Scope: 10 crystals of space group Cm that contain phosphorus. Quantities: volumes per atom. Method: SevenNet-l3i5, run in SevenNet 0.13.0. No calculation is needed for the mean atomic mass, which follows from the formula.

```
crystal	mean atomic mass (u)	volume per atom (Å³)
B6PN5	13.8	6.679
In3SbAsP	95.4	30.635
AlGa6As5P2	63.0	22.788
Ga6PN5	43.3	12.862
Al2GaIn5As2P6	64.6	24.880
Lu2TaPO8	57.5	11.464
Al6PN5	21.9	11.853
Ga5AsP4	54.7	21.326
Ga4As3P	66.8	22.915
Al3Ga3As5P	58.0	23.142
```

The volume per atom ranges from 6.679 Å³ for B6PN5 to 30.635 Å³ for In3SbAsP. As a rule, the volume per atom is larger for the crystals whose mean atomic mass is higher. Compare Lu2TaPO8 and Ga6PN5. The mean atomic mass is 57.5 u for Lu2TaPO8 and 43.3 u for Ga6PN5, and the volume per atom is 11.464 Å³ for Lu2TaPO8 and 12.862 Å³ for Ga6PN5. The crystal with the higher mean atomic mass thus has the smaller volume per atom, against the tendency. Averaged over the 6 crystals that contain arsenic, the volume per atom is 24.281 Å³. Over the remaining crystals it is 10.715 Å³. The mean atomic mass of Lu2TaPO8, 57.5 u, is close to that of Al3Ga3As5P, 58.0 u. Their volumes per atom differ clearly: 11.464 Å³ against 23.142 Å³. The calculations do not address whether these crystals can all be made. Some have not been made.